## Results for crystals of space group I-4m2 that contain tin: density and minimum optical phonon frequency

Using UPET 0.3.1 with PET-MAD-S 1.6, I calculated the density and minimum optical phonon frequency of 12 crystals of space group I-4m2 that contain tin, and these are the values.

\begin{tabular}{lrr}
\hline
crystal & density (g/cm³) & min. optical phonon at Γ (cm⁻¹) \\
\hline
SnPb & 8.94 & 29.08 \\
SnBi2Te2S2 & 6.82 & -175.30 \\
GaSn & 6.79 & 51.81 \\
Sn4Pb & 6.15 & 24.63 \\
SnSb2Te2S2 & 5.69 & -221.06 \\
SnAs2Te2S2 & 5.50 & -239.65 \\
Sc2SnSe4 & 4.92 & 43.96 \\
GaSnSbS4 & 4.68 & -145.76 \\
YSnSbS4 & 4.35 & -193.15 \\
Si4Ge5Sn & 4.34 & 57.07 \\
Si2Sn & 3.92 & 72.32 \\
YInMoSnS8 & 3.69 & -70.84 \\
\hline
\end{tabular}

I find no clear link between the minimum optical phonon frequency and the density in this set. Split by whether they contain sulfur, the crystals give mean minimum optical phonon frequencies of -174.29 cm⁻¹ (the 6 that do) and 46.48 cm⁻¹ (the rest). I see a steady rise in the minimum optical phonon frequency along SnAs2Te2S2 -239.65 cm⁻¹, SnSb2Te2S2 -221.06 cm⁻¹, SnBi2Te2S2 -175.30 cm⁻¹, a series in which one element moves down its group. A reminder on reading the table: I write imaginary phonon frequencies with a minus sign, and a structure with any of them is not stable in this form.